Calculated band gap, electron affinity and ionisation energy of films that contain tellurium

We calculate the band gap, electron affinity and ionisation energy of 8 films that contain tellurium with WC, using PySCF, and collect the results in the table below. The structures come from a prior relaxation with PBE.

```
crystal	crystal structure	film	band gap (eV)	electron affinity (eV)	ionisation energy (eV)
Hg2TeSe(11-20)	P3m1	4.6 Å	1.730	3.6	5.3
Cd2TeSe(11-20)	P3m1	9.1 Å	1.450	3.9	5.4
Zn3TeSe2(110)	–	12 Å, Te at the surface	1.294	3.8	5.1
Ge2TeS(010)	Cm	4.0 Å	1.048	3.9	4.9
PbTe(110)	rock salt	9.3 Å	0.920	3.9	4.8
Ge4SnTe4S(010)	Cm	4.2 Å	0.886	3.9	4.8
GeSnTeS(010)	Cm	8.4 Å	0.815	3.9	4.7
Pb3TeSe2(010)	C2/m	20.2 Å	0.332	4.3	4.7
```

The largest band gap belongs to Hg2TeSe(11-20), with 1.730 eV. At the other end, the band gap of Pb3TeSe2(010) is smallest, with 0.332 eV. Crystals with a higher ionisation energy tend to have a larger band gap as well, although the trend is not strict. Cd2TeSe(11-20) departs from this trend: its ionisation energy is higher than that of Hg2TeSe(11-20) (5.4 eV against 5.3 eV), yet its band gap is smaller (1.450 eV against 1.730 eV).